For 9 crystals that contain zinc I ran SevenNet-l3i5 calculations in SevenNet 0.13.0. The table gives the resulting formation energy, density and mean nearest-neighbour distance.

| crystal | structure | formation energy (eV/atom) | density (g/cm³) | mean nearest-neighbour distance (Å) |
|---|---|---|---|---|
| Na2HfZnO4 | C2/m | -2.29 | 6.16 | 2.19 |
| ScZn2GaIn2O8 | Pm | -1.91 | 5.68 | 2.02 |
| MgZnSnO4 | Imma | -1.83 | 5.45 | 2.03 |
| MgZnSn2O4 | P3m1 | -1.42 | 5.14 | 2.08 |
| ZnCd5O6 | P31m | -1.08 | 6.17 | 2.13 |
| MgZnPt | Imma | -0.67 | 9.48 | 2.68 |
| ZnSiAs2 | Ama2 | -0.15 | 4.49 | 2.39 |
| NaZn13 | Fm-3c | -0.06 | 6.25 | 2.64 |
| Na2ZnPt | P4/mmm | -0.04 | 6.39 | 2.52 |

MgZnPt has the highest density in the table, 9.48 g/cm³. ZnSiAs2 has the lowest, 4.49 g/cm³. Where the density is higher, the mean nearest-neighbour distance is mostly larger as well. Compare ScZn2GaIn2O8 and ZnSiAs2. The density of ScZn2GaIn2O8 is higher (5.68 g/cm³ against 4.49 g/cm³), but its mean nearest-neighbour distance, 2.02 Å, is smaller than that of ZnSiAs2, 2.39 Å. Compare Na2HfZnO4 and NaZn13: density 6.16 g/cm³ and 6.25 g/cm³, nearly equal. Mean nearest-neighbour distance 2.19 Å and 2.64 Å, clearly apart.